## How crystals of space group R-3c compare: bulk modulus, Poisson's ratio and volume per atom

Here are 11 crystals of space group R-3c with their bulk modulus, Poisson's ratio and volume per atom. None of these numbers were measured. They come from r2SCAN calculations run in VASP.

| crystal | bulk modulus (GPa) | Poisson's ratio | volume per atom (Å³) |
|---|---|---|---|
| La2O3 | 107 | 0.327 | 17.6 |
| LaAlO3 | 202 | 0.313 | 10.9 |
| Sr3As2 | 34 | 0.309 | 37.3 |
| CdSiO3 | 258 | 0.285 | 9.2 |
| InF3 | 24 | 0.147 | 14.6 |
| SeO3 | 144 | 0.120 | 9.5 |
| TeO3 | 114 | 0.116 | 11.5 |
| GaF3 | 49 | 0.108 | 11.5 |
| SO3 | 202 | 0.086 | 7.7 |
| WO3 | 52 | 0.033 | 13.1 |
| AlF3 | 48 | 0.004 | 10.7 |

As a rule, the bulk modulus goes down as the volume per atom goes up. It is a tendency, not a law. La2O3 and AlF3 go against the trend. The volume per atom is 17.6 Å³ for La2O3 and 10.7 Å³ for AlF3. But the bulk modulus is 107 GPa for La2O3 and 48 GPa for AlF3, so it is higher for La2O3. The 7 crystals that contain oxygen have a mean bulk modulus of 154 GPa. The others average 39 GPa.